The following table contains 7 crystals of space group Fm-3m that contain oxygen. For each, the effective electron mass, formation energy, lattice parameter a and minimum optical phonon frequency were computed with PBEsol in CP2K.

```
crystal    electron mass (mₑ)  formation energy (eV/atom)  a (Å)  min. optical phonon at Γ (cm⁻¹)
Cs2TaNbO6                0.39                      −2.440  8.218                          −308.49
TiGe2SnO6                0.28                      −1.542  7.911                          −256.75
Rb2TaNbO6                0.38                      −2.623  8.066                          −183.89
BaSrTi2O6                0.53                      −3.241  7.909                          −173.98
KLaTi2O6                 0.50                      −3.088  7.787                          −166.20
SrTi2PbO6                0.58                      −2.842  7.856                          −123.96
Ba2TaGaO6                1.10                      −2.873  8.071                           136.34
```

As a rule, the crystals whose effective electron mass is larger are also those whose minimum optical phonon frequency is higher. The tendency is not without exceptions. The tendency does not hold for Cs2TaNbO6 and TiGe2SnO6: with 0.39 mₑ the effective electron mass of Cs2TaNbO6 is larger than the 0.28 mₑ of TiGe2SnO6, while the minimum optical phonon frequency of Cs2TaNbO6, −308.49 cm⁻¹, is lower than that of TiGe2SnO6, −256.75 cm⁻¹. The phonon frequencies are tabulated with imaginary values written as negative numbers, so any negative entry signals that the structure is not stable in this form. It should be borne in mind that these calculations do not show whether every crystal listed can be made. Some are known only as hypothetical structures.